VASP was used with PBEsol to calculate density of states near the Fermi level and work function. The calculations cover 12 films with (100) faces that contain nitrogen. The table below gives the results.

```
crystal,crystal structure,film,DOS within 0.2 eV of the Fermi level (states/eV per atom),work function (eV)
GaFe2N(100),P2_1,8.1 Å,0.688,4.348
Ta2Mo2CN(100),I-4m2,6.5 Å,0.764,4.169
Ti2N(100),I4_1/amd,6.2 Å,0.620,3.248
TaNbN2(100),Imm2,7.3 Å,0.525,4.302
TiMoN(100),I-4m2,4.2 Å,0.812,3.816
Ti5NbN6(100),C2/m,13.5 Å,0.396,3.357
Th2CoN3(100),Immm,7.0 Å,0.412,3.310
ZrTaN(100),P4/nmm,6.2 Å,1.042,3.857
Hf3C2N(100),C2/m,6.8 Å,0.196,3.117
Zr2N(100),rutile,5.4 Å,1.296,3.462
Si2Ge2SnPbN8(100),–,"14 Å, Pb at the surface",0.442,5.317
TaWN2(100),Imm2,8.7 Å,0.357,4.512
```

The work function is largest for Si2Ge2SnPbN8(100) (5.317 eV) and smallest for Hf3C2N(100) (3.117 eV). Knowing the work function of a crystal in this table says little about its density of states near the Fermi level. Of the crystals in the table, 3 contain titanium. Their mean work function is 3.474 eV. For the rest the mean is 4.044 eV.